The table below lists the band gap and mean nearest-neighbour distance of 11 crystals of space group P-4m2, all calculated with WC in Quantum ESPRESSO.

```
crystal	band gap (eV)	mean nearest-neighbour distance (Å)
ZrHfO4	4.2	2.074
GaAlN2	2.7	1.911
ZrTiO4	2.4	1.986
ScNbO4	1.8	2.005
GaAlP2	1.4	2.362
GaAlAs2	0.9	2.457
ZrHfS4	0.7	2.531
GaAlSb2	0.4	2.653
Cd2TeS	0.4	2.623
Cd2TeSe	0.3	2.697
GaSbN2	0.0	2.052
```

For the band gap, the extremes are ZrHfO4 (4.2 eV) and GaSbN2 (0.0 eV), the former being the largest and the latter the smallest. There is a tendency, rather than a strict rule, for a larger mean nearest-neighbour distance to accompany a smaller band gap. Compare ZrHfS4 with GaSbN2. The mean nearest-neighbour distance is 2.531 Å for ZrHfS4 and 2.052 Å for GaSbN2, so ZrHfS4 has the larger mean nearest-neighbour distance, but its band gap is larger: 0.7 eV against 0.0 eV. With mean nearest-neighbour distances of 2.074 Å and 2.052 Å, ZrHfO4 and GaSbN2 are close in this respect, yet the band gap is 4.2 eV for the one and 0.0 eV for the other. Of the crystals in the table, 3 contain oxygen. Their band gap averages 2.8 eV, against 0.8 eV for the others.

Band gaps from WC should be read as usually somewhat smaller than measured values.